The defect formation energy and maximum shift of a host atom of point defects in crystals that contain antimony as calculated

The table below lists the defect formation energy and maximum shift of a host atom of 9 point defects in crystals that contain antimony, as I calculated them with r2SCAN in the unnamed code.

```
crystal      crystal structure                                                      defect  defect formation energy (eV)  max. shift of a host atom (Å)
TaGa2SbO8                 Cmmm         O vacancy (next to 2 Ga and 1 Ta), cell of 23 atoms                         5.780                           0.46
SrCuSb                P6_3/mmc                         Sr-on-Sb antisite, cell of 24 atoms                         5.479                           0.25
Al3Ga3SbAs5               P3m1                  As vacancy (site 2 of 5), cell of 47 atoms                         4.350                           0.48
MgSb2O6               P4_2/mnm                   O vacancy (site 1 of 2), cell of 35 atoms                         4.120                           0.24
Zn2BiSbO6                  R-3                         Zn-on-Sb antisite, cell of 40 atoms                         4.024                           0.24
ThSbTe                  P4/nmm                         Te-on-Th antisite, cell of 24 atoms                         3.836                           0.15
Na2SrCdSb2              Pmc2_1  Sb vacancy (next to 2 Cd, 6 Na and 1 Sr), cell of 23 atoms                         2.337                           0.38
FeSbO4                   I-4m2                           Fe interstitial, cell of 37 atoms                         1.094                           0.71
La2CdNiSb4               P-4m2                         Ni-on-Cd antisite, cell of 32 atoms                         0.033                           0.28
```

Sorting the crystals by maximum shift of a host atom does not bring their defect formation energy into any recognisable order. The maximum shift of a host atom ranges from 0.15 Å for the Te-on-Th antisite in ThSbTe to 0.71 Å for the Fe interstitial in FeSbO4. The defects carry no charge, and each energy assumes that atoms are exchanged with the pure elements.